Below are 14 films that contain silicon with their surface energy and mean nearest-neighbour distance. All values are calculated: SevenNet-0, run in SevenNet.

| crystal | crystal structure | film | surface energy (J/m²) | mean nearest-neighbour distance (Å) |
|---|---|---|---|---|
| CsSi(001) | Cmcm | 9.7 Å | 0.324 | 3.051 |
| SiSn(100) | I-4m2 | 8.0 Å | 0.274 | 2.780 |
| WMoSi4(010) | Cmmm | 11.8 Å | 1.169 | 2.571 |
| LaRhSi3(100) | I4mm | 4.3 Å | 1.014 | 2.558 |
| MoSiGe(001) | Cmcm | 9.3 Å | 0.850 | 2.526 |
| HfIrSi2(100) | Pmn2_1 | 4.0 Å | 1.044 | 2.499 |
| TiMoSi2(010) | P2_1/m | 8.0 Å | 1.571 | 2.491 |
| HfNiSi2(100) | Pmn2_1 | 3.8 Å | 1.282 | 2.455 |
| LaFe2Si2(100) | I4/mmm | 6.1 Å | 1.529 | 2.377 |
| Fe2SiGe(001) | P2_1 | 4.6 Å | 1.282 | 2.354 |
| NiPt3Si4(010) | P2_1/m | 7.1 Å | 0.926 | 2.342 |
| CoCuSi4(11-20) | R-3m | 5.8 Å | 0.992 | 2.278 |
| NbSi2BiO8(100) | I-4m2 | 6.8 Å | 0.389 | 1.728 |
| MgSiO3(100) | C2/m | 6.3 Å | 0.116 | 1.726 |

Of all entries, CsSi(001) has the largest mean nearest-neighbour distance (3.051 Å) and MgSiO3(100) the smallest (1.726 Å). There is no obvious link between the surface energy and the mean nearest-neighbour distance in these data.